# Computed minimum direct gap, density and mean nearest-neighbour distance for a set of crystals that contain tellurium

Using PBE+D3(BJ) calculations run in VASP, the minimum direct gap, density and mean nearest-neighbour distance were determined for 17 crystals that contain tellurium. The results are shown below. Of the quantities in the table, the mean atomic mass is the one that follows from the formula rather than from a calculation.

| crystal | minimum direct gap (eV) | density (g/cm³) | mean atomic mass (u) | mean nearest-neighbour distance (Å) |
|---|---|---|---|---|
| CaTe (rock salt) | 2.553 | 4.468 | 83.84 | 3.15 |
| ScBi2SbTe6 (R3m) | 0.454 | 7.034 | 135.03 | 3.01 |
| Bi4Te3S3 (R3m) | 0.295 | 7.479 | 131.49 | 2.95 |
| HgPbTe2 (R3m) | 0.716 | 7.329 | 165.75 | 2.90 |
| YAgTeSe (R3m) | 1.712 | 6.563 | 100.84 | 2.89 |
| LaAlTe3 (P3m1) | 0.530 | 5.246 | 109.74 | 2.81 |
| GaIn3Te2Se2 (Cm) | 0.208 | 5.484 | 103.42 | 2.66 |
| GaIn5Te3Se3 (Cm) | 0.226 | 5.556 | 105.29 | 2.65 |
| Ga5InTe6 (Cm) | 0.696 | 5.535 | 102.42 | 2.59 |
| MoTeSe (Pmma) | 0.802 | 7.605 | 100.84 | 2.59 |
| W4TeSe7 (P3m1) | 1.192 | 9.614 | 117.98 | 2.55 |
| Ga3InTeSe3 (P3m1) | 0.349 | 5.296 | 86.06 | 2.55 |
| Mo4TeSe7 (Pm) | 0.965 | 7.251 | 88.68 | 2.54 |
| Ga4Te3S (P3m1) | 0.498 | 5.184 | 86.72 | 2.52 |
| TeSe11 (C2) | 0.371 | 5.517 | 83.02 | 2.46 |
| TeSeO6 (C2) | 2.215 | 4.795 | 37.82 | 1.86 |
| SnTeSeO8 (P3m1) | 1.082 | 4.338 | 41.21 | 1.76 |

At 3.15 Å, the mean nearest-neighbour distance of CaTe is largest among these crystals, and at 1.76 Å, that of SnTeSeO8 is smallest. Sorting the crystals by mean atomic mass reveals a general tendency for the mean nearest-neighbour distance to be larger where the mean atomic mass is higher. A counterexample is provided by W4TeSe7, whose mean atomic mass of 117.98 u is higher than the 83.84 u of CaTe, while its mean nearest-neighbour distance of 2.55 Å is smaller than that of CaTe, which is 3.15 Å. For CaTe and TeSe11, the mean atomic mass takes almost the same value (83.84 u and 83.02 u), whereas the mean nearest-neighbour distance clearly does not (3.15 Å and 2.46 Å).